Here you will find 10 sheets that contain cadmium together with their electron affinity, mean nearest-neighbour distance and band gap. Every value comes from an r2SCAN+D3(BJ) calculation run in VASP 6.6.1.

| crystal | form | electron affinity (eV) | mean nearest-neighbour distance (Å) | band gap (eV) |
|---|---|---|---|---|
| Zn3CdCl8 | single layer | 3.1 | 2.483 | 5.1 |
| Cd3Br4Cl2 | single layer | 3.6 | 2.713 | 4.1 |
| MgCd2Cl6 | 3 layers | 3.7 | 2.539 | 4.6 |
| CdBr2 | turned 180°, Br over Br | 3.8 | 2.788 | 3.8 |
| CdI2 | 2 layers | 3.8 | 3.002 | 2.8 |
| CdCl2 | turned 180°, Cl over Cd | 3.9 | 2.643 | 4.5 |
| Cd2I3Cl | 2 layers | 4.1 | 2.871 | 2.5 |
| CdPSe3 | 2 layers | 4.1 | 2.316 | 1.8 |
| CdMoTeO6 | single layer | 4.7 | 1.863 | 3.6 |
| CdGeBr6 | single layer | 5.4 | 2.534 | 1.9 |

As a rule of thumb for this set, the larger the band gap, the smaller the electron affinity, with some exceptions. One exception is CdCl2. Its band gap is larger than that of CdBr2 (4.5 eV against 3.8 eV), yet its electron affinity is larger (3.9 eV against 3.8 eV).

Grouping the rows helps here: the crystals that contain chlorine, 5 in all, have a mean band gap of 4.2 eV, and the others have a mean of 2.8 eV. The band gap spans from 1.8 eV for CdPSe3 up to 5.1 eV for Zn3CdCl8.